Results for tellurium-doped crystals: maximum gap near the Fermi level, distance to the site's neighbours and change in volume per atom

We calculated the maximum gap near the Fermi level, distance to the site's neighbours and change in volume per atom of 12 tellurium-doped crystals with PBEsol, running VASP 6.6.1, and the values are set out in the table below.

| crystal | crystal structure | defect | max. gap near the Fermi level (eV) | mean distance to neighbours (Å) | change in volume (%) |
|---|---|---|---|---|---|
| InP | wurtzite | Te-doped, cell of 36 atoms | 0.55 | 2.86 | 2.32 |
| Al5In3Sb8 | Pm | Te-doped, cell of 32 atoms | 0.25 | 2.81 | 1.10 |
| MnSe | rock salt | Te-doped, cell of 28 atoms | 0.28 | 2.80 | 1.40 |
| Al6Sb5As | Pm | Te-doped, cell of 24 atoms | 0.73 | 2.74 | 0.24 |
| Al3SbAs2 | Imm2 | Te-doped, cell of 30 atoms | 1.07 | 2.73 | -0.15 |
| Al3SbAsP | P3m1 | Te-doped, +2.4% biaxial strain in the (0001) plane, cell of 24 atoms | 0.81 | 2.71 | -0.77 |
| AlAs | wurtzite | Te-doped, cell of 36 atoms | 1.50 | 2.69 | 1.45 |
| Al3AsP2 | P3m1 | Te-doped, cell of 54 atoms | 1.20 | 2.67 | 0.98 |
| Ga2AsP | R3m | Te-doped, cell of 28 atoms | 0.82 | 2.67 | 2.83 |
| Al2Se3 | Cc | Te-doped, cell of 30 atoms | 1.44 | 2.53 | 1.48 |
| TiCoSb | R3m | Te-doped, −2% biaxial strain in the (111) plane, cell of 24 atoms | 1.01 | 2.48 | 0.07 |
| CsClO3 | R3m | Te-doped, cell of 35 atoms | 4.13 | 1.85 | 1.16 |

The largest maximum gap near the Fermi level in the table was that of Te-doped CsClO3, 4.13 eV, and the smallest was that of Te-doped Al5In3Sb8, 0.25 eV. As a tendency, the maximum gap near the Fermi level decreased across the table as the distance to the site's neighbours increased. An exception was found in Te-doped AlAs and Te-doped TiCoSb. Although the distance to the site's neighbours was larger for Te-doped AlAs (2.69 Å) than for Te-doped TiCoSb (2.48 Å), the maximum gap near the Fermi level of Te-doped AlAs was larger: 1.50 eV against 1.01 eV.